What follows is a table of 13 sheets that contain zinc. For each, the energy above the bulk and band gap come from calculations with rev-vdW-DF2, carried out in Quantum ESPRESSO.

```json
[
  {"crystal": "ZnGeSb2", "form": "2 layers", "energy above the bulk (J/m²)": 0.55, "band gap (eV)": 0.00},
  {"crystal": "ZnIn2S4", "form": "single layer", "energy above the bulk (J/m²)": 0.49, "band gap (eV)": 0.00},
  {"crystal": "ZnSnTeSe", "form": "2 layers", "energy above the bulk (J/m²)": 1.12, "band gap (eV)": 0.00},
  {"crystal": "Zn2In2S5", "form": "2 layers", "energy above the bulk (J/m²)": 0.79, "band gap (eV)": 0.00},
  {"crystal": "ZnSiTe3", "form": "single layer", "energy above the bulk (J/m²)": 0.40, "band gap (eV)": 0.00},
  {"crystal": "ZnSnTe2", "form": "2 layers", "energy above the bulk (J/m²)": 0.35, "band gap (eV)": 0.34},
  {"crystal": "ZnPbO2", "form": "single layer", "energy above the bulk (J/m²)": 0.26, "band gap (eV)": 0.42},
  {"crystal": "ZnBi2Te4", "form": "single layer", "energy above the bulk (J/m²)": 0.35, "band gap (eV)": 0.52},
  {"crystal": "ZnPtO2", "form": "2 layers", "energy above the bulk (J/m²)": 0.51, "band gap (eV)": 0.73},
  {"crystal": "ZnSnS2", "form": "2 layers", "energy above the bulk (J/m²)": 0.30, "band gap (eV)": 1.16},
  {"crystal": "ZnSnSeS", "form": "single layer", "energy above the bulk (J/m²)": 0.26, "band gap (eV)": 1.76},
  {"crystal": "ZnGeCl6", "form": "single layer", "energy above the bulk (J/m²)": 0.20, "band gap (eV)": 2.41},
  {"crystal": "ZnCl2", "form": "2 layers", "energy above the bulk (J/m²)": 0.23, "band gap (eV)": 4.21}
]
```

- Of all the crystals in the table, ZnSnTeSe has the highest energy above the bulk, at 1.12 J/m², and ZnGeCl6 has the lowest, at 0.20 J/m².
- On the whole, the band gap and the energy above the bulk move in opposite directions: where the band gap is larger, the energy above the bulk is usually lower.
- One exception is ZnPtO2. Its band gap of 0.73 eV is larger than the 0.34 eV of ZnSnTe2, but its energy above the bulk, at 0.51 J/m², is higher than that of ZnSnTe2, at 0.35 J/m².